Calculated ionisation energy, band gap, energy above the bulk and mean nearest-neighbour distance of sheets that contain chlorine

For 10 sheets that contain chlorine I ran rev-vdW-DF2 calculations in VASP 6.6.1. The table shows the resulting ionisation energy, band gap, energy above the bulk and mean nearest-neighbour distance.

| crystal | form | ionisation energy (eV) | band gap (eV) | energy above the bulk (J/m²) | mean nearest-neighbour distance (Å) |
|---|---|---|---|---|---|
| Cr3AlCl4O4 | single layer | 5.8 | 0.88 | 0.224 | 2.0729 |
| BeCl2 | 2 layers | 7.8 | 5.86 | 0.266 | 2.2592 |
| CoIrCl6 | 2 layers | 6.4 | 0.91 | 0.240 | 2.2689 |
| ZrNCl | 2 layers | 6.8 | 1.83 | 0.227 | 2.3397 |
| MoCl3 | 2 layers | 5.5 | 0.39 | 0.232 | 2.4016 |
| ZnCl2 | single layer | 8.0 | 4.44 | 0.213 | 2.4726 |
| CdCoCl4 | single layer | 6.6 | 0.37 | 0.213 | 2.4792 |
| Zn3CdCl8 | single layer | 8.0 | 4.18 | 0.207 | 2.4976 |
| MgCl2 | 4 layers | 8.2 | 5.55 | 0.206 | 2.5073 |
| CdCl2 | 2 layers | 8.1 | 3.61 | 0.199 | 2.6558 |

I get the highest energy above the bulk for BeCl2, 0.266 J/m², and the lowest energy above the bulk for CdCl2, 0.199 J/m². As a rough trend, the entries with a larger mean nearest-neighbour distance have a lower energy above the bulk. It doesn't hold for every pair. For CoIrCl6 I get a mean nearest-neighbour distance of 2.2689 Å and an energy above the bulk of 0.240 J/m², for Cr3AlCl4O4 a mean nearest-neighbour distance of 2.0729 Å and an energy above the bulk of 0.224 J/m², so CoIrCl6 has the larger mean nearest-neighbour distance but its energy above the bulk is higher.